Here we look at 11 point defects in crystals that contain silicon. Their distance to the site's neighbours and change in volume per atom were calculated with SevenNet-0, using SevenNet 0.13.0, and are given in the table.

```
crystal   crystal structure                                                             defect  mean distance to neighbours (Å)  change in volume (%)
Mg2Si          antifluorite                                         Sn-doped, cell of 48 atoms                            2.870                  1.26
TiSi                   Pnma                                         Sb-doped, cell of 32 atoms                            2.784                  1.70
PdPtSi                I-4m2  Au-doped, +3% biaxial strain in the (001) plane, cell of 24 atoms                            2.753                  0.63
Ni8Si3Ge                 Pm                                         Co-doped, cell of 24 atoms                            2.557                 -0.35
NiSi2              fluorite                                         Zn-doped, cell of 24 atoms                            2.521                  3.38
Si13Ge                  R3m                                                           2.56% Ga                            2.423                  0.45
Si9Ge                   R3m                                          P-doped, cell of 40 atoms                            2.410                 -0.22
SiO2                  I-42d                                         Bi-doped, cell of 48 atoms                            2.153                  3.80
HfSiC2                 P3m1                                                             25% Ga                            2.058                  2.69
Ge2SiN4                 R3m                                         Ga-doped, cell of 28 atoms                            1.957                  2.44
Si4GeC3               P-43m                                                              25% N                            1.930                 -4.54
```

We looked for a link between the distance to the site's neighbours and the change in volume per atom, but in this table there is no clear one. On average, the change in volume per atom is -0.44 % for the 5 crystals that contain germanium and 2.24 % for the rest.